### Calculated transverse speed of sound, longitudinal speed of sound and Young's modulus for crystals of space group Cm that contain oxygen

The table lists 9 crystals of space group Cm that contain oxygen with their transverse speed of sound, longitudinal speed of sound and Young's modulus. I calculated all values with MACE-MPA-0 in MACE 0.3.16.

| crystal | transverse speed of sound (km/s) | longitudinal speed of sound (km/s) | Young's modulus (GPa) |
|---|---|---|---|
| Mg2Zn2CdCuO6 | 2.573 | 5.70 | 87.70 |
| Ta4Nb2O15 | 2.600 | 5.04 | 121.20 |
| GdGa2InO6 | 2.654 | 5.14 | 120.36 |
| BaSr3Cu4O8 | 2.676 | 5.03 | 98.51 |
| K3TaNb2O9 | 2.690 | 5.44 | 99.67 |
| Y2ZrSiO7 | 3.029 | 6.08 | 100.34 |
| TaNb3N4O4 | 3.159 | 6.85 | 155.40 |
| YAs3O8 | 3.698 | 5.62 | 161.93 |
| Sc3AlO6 | 3.978 | 7.77 | 144.65 |

Where the transverse speed of sound is higher, the Young's modulus is usually higher too. K3TaNb2O9 and Ta4Nb2O15 do not fit the tendency. With 2.690 km/s against 2.600 km/s, K3TaNb2O9 has the higher transverse speed of sound, while its Young's modulus of 99.67 GPa is lower than the 121.20 GPa of Ta4Nb2O15. For Young's modulus, the range runs from 87.70 GPa for Mg2Zn2CdCuO6 up to 161.93 GPa for YAs3O8. The transverse speed of sound hardly differs between Mg2Zn2CdCuO6 (2.573 km/s) and Ta4Nb2O15 (2.600 km/s), while the Young's modulus does, at 87.70 GPa against 121.20 GPa.